# Table of maximum gap near the Fermi level, maximum shift of a host atom and defect formation energy for oxygen vacancies

Scope: 10 oxygen vacancies. Quantities: maximum gap near the Fermi level, maximum shift of a host atom and defect formation energy. Method: PBEsol, run in VASP 6.6.1.

```json
[
  {"crystal": "MgGeO3", "crystal structure": "C2/m", "defect": "O vacancy (next to 1 Ge and 2 Mg), cell of 29 atoms", "max. gap near the Fermi level (eV)": 2.8, "max. shift of a host atom (Å)": 0.229, "defect formation energy (eV)": 3.89},
  {"crystal": "Mg2SiO4", "crystal structure": "spinel", "defect": "O vacancy, cell of 27 atoms", "max. gap near the Fermi level (eV)": 2.5, "max. shift of a host atom (Å)": 0.092, "defect formation energy (eV)": 6.40},
  {"crystal": "MgAl2O4", "crystal structure": "Imma", "defect": "O vacancy (next to 3 Al and 1 Mg), cell of 27 atoms", "max. gap near the Fermi level (eV)": 2.3, "max. shift of a host atom (Å)": 0.098, "defect formation energy (eV)": 6.82},
  {"crystal": "MgZnO2", "crystal structure": "Pmc2_1", "defect": "O vacancy (site 1 of 2), cell of 31 atoms", "max. gap near the Fermi level (eV)": 2.2, "max. shift of a host atom (Å)": 0.300, "defect formation energy (eV)": 4.79},
  {"crystal": "MgV2O6", "crystal structure": "C2/m", "defect": "O vacancy (3-fold site), cell of 26 atoms", "max. gap near the Fermi level (eV)": 2.2, "max. shift of a host atom (Å)": 0.338, "defect formation energy (eV)": 4.53},
  {"crystal": "Mg5ZnO6", "crystal structure": "P31m", "defect": "O vacancy (site 2 of 3), cell of 35 atoms", "max. gap near the Fermi level (eV)": 1.8, "max. shift of a host atom (Å)": 0.031, "defect formation energy (eV)": 6.22},
  {"crystal": "LaTaSi2O8", "crystal structure": "I-4m2", "defect": "O vacancy (site 1 of 2), cell of 35 atoms", "max. gap near the Fermi level (eV)": 1.5, "max. shift of a host atom (Å)": 0.177, "defect formation energy (eV)": 5.51},
  {"crystal": "Sc4S3O3", "crystal structure": "R32", "defect": "O vacancy, cell of 29 atoms", "max. gap near the Fermi level (eV)": 0.8, "max. shift of a host atom (Å)": 0.286, "defect formation energy (eV)": 6.22},
  {"crystal": "MgZnRh4O8", "crystal structure": "F-43m", "defect": "O vacancy (next to 3 Rh and 1 Zn), cell of 27 atoms", "max. gap near the Fermi level (eV)": 0.6, "max. shift of a host atom (Å)": 0.440, "defect formation energy (eV)": 2.91},
  {"crystal": "Ga2CdSnO6", "crystal structure": "P-3m1", "defect": "O vacancy (next to 3 Sn), cell of 29 atoms", "max. gap near the Fermi level (eV)": 0.3, "max. shift of a host atom (Å)": 0.656, "defect formation energy (eV)": 3.65}
]
```

Of all entries, the O vacancy in MgAl2O4 has the highest defect formation energy (6.82 eV). The lowest belongs to the O vacancy in MgZnRh4O8 (2.91 eV). Most crystals with a larger maximum shift of a host atom show a lower defect formation energy. The tendency does not hold for the O vacancy in MgAl2O4 and the O vacancy in Mg5ZnO6. Although the O vacancy in MgAl2O4 has the larger maximum shift of a host atom, 0.098 Å against 0.031 Å, its defect formation energy of 6.82 eV is higher than the 6.22 eV of the O vacancy in Mg5ZnO6. All defects are neutral, and defect energies refer to atoms exchanged with the pure elements.